### Maximum shift of a host atom, outward shift of the neighbours and defect formation energy of strontium vacancies

Here 17 strontium vacancies appear with their maximum shift of a host atom, outward shift of the neighbours and defect formation energy, each computed with PET-OMat-S using UPET 0.3.1.

```json
[
  {"crystal": "BaSr2Hf3O9", "crystal structure": "P4/mmm", "defect": "Sr vacancy, cell of 29 atoms", "max. shift of a host atom (Å)": 0.14, "mean outward shift of neighbours (Å)": 0.084, "defect formation energy (eV)": 8.03},
  {"crystal": "SrCaBr4", "crystal structure": "R-3m", "defect": "Sr vacancy, cell of 23 atoms", "max. shift of a host atom (Å)": 0.13, "mean outward shift of neighbours (Å)": 0.109, "defect formation energy (eV)": 7.87},
  {"crystal": "Sr2TaAlO6", "crystal structure": "Fm-3m", "defect": "Sr vacancy, cell of 39 atoms", "max. shift of a host atom (Å)": 0.07, "mean outward shift of neighbours (Å)": 0.065, "defect formation energy (eV)": 7.85},
  {"crystal": "Sr3LiSbO6", "crystal structure": "R-3c", "defect": "Sr vacancy, cell of 43 atoms", "max. shift of a host atom (Å)": 0.54, "mean outward shift of neighbours (Å)": 0.152, "defect formation energy (eV)": 7.78},
  {"crystal": "Sr2TiO4", "crystal structure": "Fmmm", "defect": "Sr vacancy, −2% biaxial strain in the (110) plane, cell of 34 atoms", "max. shift of a host atom (Å)": 0.24, "mean outward shift of neighbours (Å)": 0.123, "defect formation energy (eV)": 7.63},
  {"crystal": "Sr5CdO6", "crystal structure": "Pmmm", "defect": "Sr vacancy (site 3 of 3), cell of 23 atoms", "max. shift of a host atom (Å)": 0.20, "mean outward shift of neighbours (Å)": 0.189, "defect formation energy (eV)": 7.36},
  {"crystal": "Sr4MgZnN4", "crystal structure": "Cmmm", "defect": "Sr vacancy (site 2 of 2), cell of 29 atoms", "max. shift of a host atom (Å)": 0.26, "mean outward shift of neighbours (Å)": 0.227, "defect formation energy (eV)": 4.65},
  {"crystal": "SrCd2SbP", "crystal structure": "P3m1", "defect": "Sr vacancy, cell of 29 atoms", "max. shift of a host atom (Å)": 0.19, "mean outward shift of neighbours (Å)": -0.033, "defect formation energy (eV)": 3.37},
  {"crystal": "SrAl2Si2", "crystal structure": "P-3m1", "defect": "Sr vacancy, cell of 29 atoms", "max. shift of a host atom (Å)": 0.04, "mean outward shift of neighbours (Å)": -0.014, "defect formation energy (eV)": 3.15},
  {"crystal": "SrCu4As2", "crystal structure": "R-3m", "defect": "Sr vacancy, cell of 27 atoms", "max. shift of a host atom (Å)": 0.06, "mean outward shift of neighbours (Å)": -0.009, "defect formation energy (eV)": 2.70},
  {"crystal": "SrHfNi2Sb2", "crystal structure": "R3m", "defect": "Sr vacancy, cell of 23 atoms", "max. shift of a host atom (Å)": 0.06, "mean outward shift of neighbours (Å)": -0.027, "defect formation energy (eV)": 2.59},
  {"crystal": "SrAl4", "crystal structure": "I4/mmm", "defect": "Sr vacancy, cell of 24 atoms", "max. shift of a host atom (Å)": 0.05, "mean outward shift of neighbours (Å)": -0.015, "defect formation energy (eV)": 2.58},
  {"crystal": "SrGe2", "crystal structure": "CdI2 type", "defect": "Sr vacancy, cell of 26 atoms", "max. shift of a host atom (Å)": 0.08, "mean outward shift of neighbours (Å)": -0.014, "defect formation energy (eV)": 2.36},
  {"crystal": "Sr2Si", "crystal structure": "Pnma", "defect": "Sr vacancy (3-fold site), cell of 23 atoms", "max. shift of a host atom (Å)": 0.32, "mean outward shift of neighbours (Å)": 0.213, "defect formation energy (eV)": 1.95},
  {"crystal": "SrTe", "crystal structure": "rock salt", "defect": "Sr vacancy, cell of 31 atoms", "max. shift of a host atom (Å)": 0.08, "mean outward shift of neighbours (Å)": 0.075, "defect formation energy (eV)": 1.89},
  {"crystal": "SrCa", "crystal structure": "P4/mmm", "defect": "Sr vacancy, cell of 31 atoms", "max. shift of a host atom (Å)": 0.16, "mean outward shift of neighbours (Å)": -0.047, "defect formation energy (eV)": 0.93},
  {"crystal": "Ba3Sr3GaBiO2", "crystal structure": "P-4m2", "defect": "Sr vacancy (12-fold site), cell of 29 atoms", "max. shift of a host atom (Å)": 0.66, "mean outward shift of neighbours (Å)": 0.292, "defect formation energy (eV)": 0.22}
]
```

Crystals with a larger maximum shift of a host atom mostly have a larger outward shift of the neighbours as well. Compare the Sr vacancy in SrCd2SbP with the Sr vacancy in Sr2TaAlO6: the Sr vacancy in SrCd2SbP has the larger maximum shift of a host atom (0.19 Å versus 0.07 Å) but the smaller outward shift of the neighbours (-0.033 Å versus 0.065 Å). The tendency fails again for the Sr vacancy in SrCa against the Sr vacancy in SrCu4As2. With 0.16 Å, the Sr vacancy in SrCa has a larger maximum shift of a host atom than the Sr vacancy in SrCu4As2 with 0.06 Å, while its outward shift of the neighbours, -0.047 Å, is smaller than the -0.009 Å of the Sr vacancy in SrCu4As2.

We treat the defects as neutral and take the pure elements as the source and sink of exchanged atoms.